## Computed longitudinal speed of sound and volume per atom: crystals of three elements

LAMMPS 22 Jul 2025 calculations with EAM give the longitudinal speed of sound and volume per atom listed here for 15 crystals of three elements. Unlike the other columns, mean atomic mass needs no calculation beyond the formula.

```
crystal	structure	longitudinal speed of sound (km/s)	mean atomic mass (u)	volume per atom (Å³)
Ti2AlCu	P3m1	5.19	46.6	16.3
TiAlCu2	P4/mmm	4.58	50.5	14.6
Fe4Ni5Pt	P2/m	4.73	71.2	11.3
Ti6AgAu	Fm-3m	4.56	74.0	18.0
Fe3Ni4Pt	I4/mmm	4.76	74.7	11.2
CoNi4Pd5	P-6m2	4.61	82.6	13.3
Co2NiPt	P4/mmm	4.57	92.9	11.7
Ta4Co7Ni	C2/m	4.72	99.6	13.0
Cu3Ag3Pt	Cmcm	3.60	101.3	14.3
FeCoPt	Imm2	4.26	103.3	12.1
FeCo3Pt2	P3m1	4.42	103.8	12.5
Ni4PdPt2	R3m	4.26	104.5	12.8
Ni2PdPt	P4/mmm	4.36	104.7	12.8
CoCuPt	P3m1	4.09	105.9	12.4
Cu3AgPt2	Amm2	3.91	114.8	13.3
```

The highest longitudinal speed of sound belongs to Ti2AlCu (5.19 km/s), the lowest to Cu3Ag3Pt (3.60 km/s). A lower longitudinal speed of sound is mostly found in crystals whose mean atomic mass is higher.

An exception: Ta4Co7Ni has a higher mean atomic mass than Ti6AgAu (99.6 u against 74.0 u), while its longitudinal speed of sound is higher (4.72 km/s against 4.56 km/s). Among the 3 crystals that contain silver, the mean longitudinal speed of sound is 4.02 km/s. Among the others it is 4.55 km/s.